### Computed bulk modulus, entropy at 298 K, density and heat capacity at 300 K of crystals that contain antimony

For 14 crystals that contain antimony, the bulk modulus, entropy at 298 K, density and heat capacity at 300 K given here were computed with PBEsol, using VASP.

```
crystal,structure,bulk modulus (GPa),entropy at 298 K (J/(K·mol of atoms)),density (g/cm³),isobaric heat capacity at 300 K (J/(K·mol of atoms))
CaCd2Sb2,P-3m1,45.1,45.15,6.0,24.8
AlIn2Sb3,I-4m2,46.3,40.72,5.3,23.8
Al4Sb3As,P-43m,57.6,32.00,4.1,22.7
Li2CuSb,F-43m,58.9,30.10,5.4,23.3
Mg2Ag2BiSb,P-4m2,63.5,41.42,7.0,24.9
La4SbP3,Pm-3m,70.8,36.31,5.6,24.2
Y4SbP3,Pm-3m,82.4,31.03,5.0,23.6
PdSbS,P2_13,106.2,33.76,7.4,23.9
NiCuSb2,P-3m1,108.9,37.56,8.5,24.8
Sc4NiPd3Sb4,P-43m,112.0,32.76,7.2,23.9
YScPt2Sb2,P-4m2,117.3,36.51,9.6,24.2
NiSb,NiAs type,129.8,35.20,8.9,24.6
Nb2FeRuSb2,P-4m2,184.3,29.19,9.0,23.3
TaNbRu2Sb2,P-4m2,190.4,31.26,10.4,23.6
```

The highest heat capacity at 300 K in the set belongs to Mg2Ag2BiSb (24.9 J/(K·mol of atoms)), and the lowest belongs to Al4Sb3As (22.7 J/(K·mol of atoms)). The entropy at 298 K and the heat capacity at 300 K move largely in step, and a higher heat capacity at 300 K is found mostly among the crystals whose entropy at 298 K is higher. Compare AlIn2Sb3 with NiSb. The former has the higher entropy at 298 K, 40.72 J/(K·mol of atoms) against 35.20 J/(K·mol of atoms), but its heat capacity at 300 K is lower, 23.8 J/(K·mol of atoms) against 24.6 J/(K·mol of atoms). Al4Sb3As and Y4SbP3 likewise run against the tendency, since Al4Sb3As combines the higher entropy at 298 K of the two, 32.00 J/(K·mol of atoms) versus 31.03 J/(K·mol of atoms), with a heat capacity at 300 K of 22.7 J/(K·mol of atoms) that is lower than the 23.6 J/(K·mol of atoms) found for Y4SbP3. Separating out the 3 crystals that contain nickel gives a mean heat capacity at 300 K of 24.4 J/(K·mol of atoms) for that group and 23.8 J/(K·mol of atoms) for the remainder.